What follows is a table of densities for 6 crystals of space group Cmce, computed with PBE+D4 in VASP. I should add that the mean atomic mass was not calculated in the runs. You get it from the formula alone.

\begin{tabular}{lrr}
\hline
crystal & density (g/cm³) & mean atomic mass (u) \\
\hline
P & 2.9 & 30.97 \\
Br & 4.3 & 79.90 \\
CS2 & 1.7 & 25.38 \\
F & 2.1 & 19.00 \\
Cl & 2.2 & 35.45 \\
I & 5.3 & 126.90 \\
\hline
\end{tabular}

The density ranges from 1.7 g/cm³ for CS2 up to 5.3 g/cm³ for I. On the whole, the density goes up with the mean atomic mass: where the mean atomic mass is higher, the density is mostly higher too. Compare CS2 with F: the mean atomic mass is 25.38 u for CS2 and 19.00 u for F, so CS2 has the higher mean atomic mass. Even so, its density of 1.7 g/cm³ is lower than the 2.1 g/cm³ of F. The reason CS2 ends up less dense than F, despite heavier atoms, is the room each atom occupies. In CS2 it is 25.3 Å³ per atom, in F only 15.1 Å³. Density is simply mean atomic mass over volume per atom, and here the volume wins.